**Films with (001) faces compared by surface energy, mean nearest-neighbour distance and minimum direct gap**

The table lists the surface energy, mean nearest-neighbour distance and minimum direct gap of 14 films with (001) faces, which we calculate with PBEsol in Quantum ESPRESSO.

| crystal | crystal structure | film | surface energy (J/m²) | mean nearest-neighbour distance (Å) | minimum direct gap (eV) |
|---|---|---|---|---|---|
| MgSiO3(001) | C2/c | 7.4 Å | 1.3 | 1.70 | 3.3 |
| CdSe2O5(001) | C2/c | 13.1 Å | 0.2 | 1.77 | 3.3 |
| TiO2(001) | Pnma | 4.5 Å | 0.8 | 1.85 | 2.2 |
| ZrTiO4(001) | C2/m | 14.5 Å | 0.9 | 1.93 | 3.2 |
| HfTiO4(001) | P2_1 | 15.1 Å | 2.6 | 1.97 | 2.6 |
| AlN(001) | rock salt | 10.1 Å | 1.6 | 2.01 | 3.4 |
| ScInO3(001) | C2/m | 6.6 Å | 0.8 | 2.09 | 3.0 |
| Ba2PbO4(001) | I4/mmm | 13.3 Å | 0.6 | 2.30 | 1.7 |
| NaF(001) | rock salt | 6.9 Å | 0.3 | 2.32 | 5.7 |
| BiS2(001) | C2/m | 13.2 Å | 0.2 | 2.43 | 1.3 |
| InS(001) | Pnnm | 7.9 Å | 0.4 | 2.53 | 1.4 |
| CaCl2(001) | Pnnm | 4.1 Å | 0.3 | 2.60 | 5.6 |
| BiSeCl(001) | Pnma | 7.5 Å | 0.1 | 2.77 | 1.9 |
| NaBr(001) | rock salt | 5.9 Å | 0.1 | 2.91 | 4.4 |

The minimum direct gap ranges from 1.3 eV for BiS2(001) to 5.7 eV for NaF(001). No consistent trend links the mean nearest-neighbour distance to the minimum direct gap among the crystals listed. Ba2PbO4(001) and NaF(001) have nearly the same mean nearest-neighbour distance (2.30 Å and 2.32 Å), but their minimum direct gap differs clearly (1.7 eV against 5.7 eV).